This brief covers 10 crystals that contain gallium. Their band gap and mean nearest-neighbour distance were calculated with PW91, run in SIESTA 5.4.2. The mean atomic mass is fixed by the formula and does not depend on the calculations.

| crystal | band gap (eV) | mean atomic mass (u) | mean nearest-neighbour distance (Å) |
|---|---|---|---|
| GaAgTe2 (I-42d) | 0.2 | 108.2 | 2.725 |
| AlGaInSb3 (P3m1) | 0.0 | 96.1 | 2.732 |
| Ga2CdSe4 (I-4) | 1.3 | 81.1 | 2.502 |
| AlGaInAs3 (P3m1) | 0.0 | 72.7 | 2.524 |
| GaAlAs2 (P3m1) | 0.7 | 61.6 | 2.492 |
| V3Ga (Cmmm) | 0.0 | 55.6 | 2.612 |
| AlGaInP3 (P3m1) | 1.0 | 50.7 | 2.422 |
| Ga2InN3 (Cm) | 0.5 | 49.4 | 2.010 |
| AlGaIn2N4 (I-4) | 0.9 | 47.8 | 1.996 |
| Al2GaP3 (P3m1) | 1.6 | 36.1 | 2.395 |

Compare Ga2CdSe4 and AlGaInAs3: close in mean nearest-neighbour distance (2.502 Å, 2.524 Å), they are well apart in band gap (1.3 eV, 0.0 eV). As a tendency, a larger mean nearest-neighbour distance goes with a smaller band gap. For Ga2CdSe4 and Ga2InN3 the order is different: Ga2CdSe4 has the larger mean nearest-neighbour distance (2.502 Å versus 2.010 Å), while its band gap (1.3 eV) is larger than that of Ga2InN3 (0.5 eV). Not all of these crystals need be makeable, as calculations of this kind do not show that, and some exist only on paper.